Computed Drude plasma energy and Young's modulus of crystals of three elements

Calculated values (r2SCAN, the unnamed code) of the Drude plasma energy and Young's modulus are listed for 9 crystals of three elements.

| crystal | structure | Drude plasma energy (eV) | Young's modulus (GPa) |
|---|---|---|---|
| PdW2B2 | Immm | 3.586 | 350.5 |
| NbRuSi | half-Heusler | 4.803 | 152.8 |
| AlCuRu2 | Pmm2 | 4.899 | 203.4 |
| Mo2SbP | P-6m2 | 4.947 | 264.6 |
| AlCuRh2 | Pmm2 | 5.590 | 227.2 |
| IrWGe2 | Heusler | 5.665 | 165.3 |
| Cu2AgRu | P3m1 | 6.305 | 144.9 |
| Al2CuAu | P3m1 | 6.717 | 79.1 |
| AlNiCu2 | F-43m | 7.964 | 124.7 |

Of all entries, PdW2B2 has the highest Young's modulus and Al2CuAu the lowest: 350.5 GPa and 79.1 GPa. The Young's modulus tends to be lower where the Drude plasma energy is higher. AlCuRh2 and NbRuSi go against this. AlCuRh2 has the higher Drude plasma energy (5.590 eV against 4.803 eV), yet its Young's modulus is higher: 227.2 GPa against 152.8 GPa. For the 5 crystals that contain copper, the Young's modulus averages 155.9 GPa. For the remaining crystals it averages 233.3 GPa.